Calculations with r2SCAN, carried out in the unnamed code, provide the density and mean nearest-neighbour distance of the 9 crystals that contain zirconium listed in the table below. The mean atomic mass requires no calculation. It is obtained from the formula of each crystal.

\begin{tabular}{lrrr}
\hline
crystal & density (g/cm³) & mean nearest-neighbour distance (Å) & mean atomic mass (u) \\
\hline
Zr2S (P6\_3/mmc) & 5.81 & 2.65 & 71.5 \\
ZrTiSi (Cmcm) & 5.20 & 2.64 & 55.7 \\
ZrCo3B2 (P6/mmm) & 7.90 & 2.17 & 48.3 \\
ZrNb2Pb3O9 (P4mm) & 8.32 & 2.14 & 69.5 \\
ZrWSiN (R3m) & 9.24 & 2.28 & 79.3 \\
ZrHfO4 (R-3m) & 8.48 & 2.19 & 55.6 \\
ZrPt8 (I4/mmm) & 19.39 & 2.80 & 183.5 \\
Zr2GeSnO8 (I-4) & 6.31 & 1.92 & 41.8 \\
Zr2AsN (P4/mmm) & 6.83 & 2.54 & 67.8 \\
\hline
\end{tabular}

On the whole, the mean atomic mass is higher where the mean nearest-neighbour distance is larger. Compared with ZrNb2Pb3O9, ZrTiSi has the larger mean nearest-neighbour distance (2.64 Å against 2.14 Å) and nevertheless the lower mean atomic mass (55.7 u against 69.5 u), contrary to the tendency. Of the crystals in the table, ZrPt8 has the largest mean nearest-neighbour distance (2.80 Å) and Zr2GeSnO8 the smallest (1.92 Å).